This brief covers 7 crystals of four elements. Their formation energy and band gap on the k-point mesh, as listed in the table, were calculated with PBE+U in VASP. A gap below 0.1 eV counts as zero.

```
crystal               formation energy (eV/atom)  gap on the k-point mesh (eV)
VTlPO4 (C2/c)                              -2.29                           2.2
RbK2Co3F9 (P1)                             -2.66                           3.2
Na3VGe2O7 (P6_3/mmc)                       -2.09                           1.6
K2MnCr2O7 (P2_1)                           -1.99                           1.2
MnFe2Ag3O6 (P-3m1)                         -1.29                           0.0
BaAlCoF7 (C2/c)                            -3.51                           3.3
Gd6Hg4PdRh12 (Im-3m)                       -0.41                           0.0
```

Crystals with a larger band gap on the k-point mesh tend to have a lower formation energy.